**Data set of point defects in crystals that contain oxygen with change in volume per atom and distance to the site's neighbours**

This table lists 11 point defects in crystals that contain oxygen with their change in volume per atom and distance to the site's neighbours. All values were calculated with SevenNet-0 in SevenNet 0.13.0.

| crystal | crystal structure | defect | change in volume (%) | mean distance to neighbours (Å) |
|---|---|---|---|---|
| PbO2 | P4_2/mnm | Br-doped, cell of 24 atoms | 6.271 | 2.716 |
| RuO2 | P4_2/mnm | Sb-doped, cell of 24 atoms | 2.161 | 2.039 |
| SrTiO3 | cubic perovskite | 8.33% N | 1.381 | 1.942 |
| MgRh2O4 | spinel | In-doped, cell of 56 atoms | 0.919 | 2.132 |
| WO3 | P6/mmm | 11.1% Nb | 0.899 | 1.987 |
| K3Ta2NbO9 | P4/mmm | F-doped, cell of 60 atoms | 0.534 | 2.222 |
| NbFeO4 | I-4m2 | Mn-doped, cell of 48 atoms | -0.023 | 2.069 |
| LaNiO3 | R-3c | Sr-doped, cell of 40 atoms | -0.390 | 2.704 |
| Ta2O5 | Cmmm | Cl-doped, +1.5% biaxial strain in the (001) plane, cell of 28 atoms | -0.511 | 2.486 |
| ZrO2 | P4_2/nmc | Hf-doped, cell of 24 atoms | -0.552 | 2.059 |
| SnO2 | P4_2/mnm | Al-doped, cell of 24 atoms | -2.897 | 1.964 |

Between change in volume per atom and distance to the site's neighbours there is no evident trend across the listed crystals. At the top end of the change in volume per atom range stands Br-doped PbO2 with 6.271 %. The bottom end is Al-doped SnO2 with -2.897 %.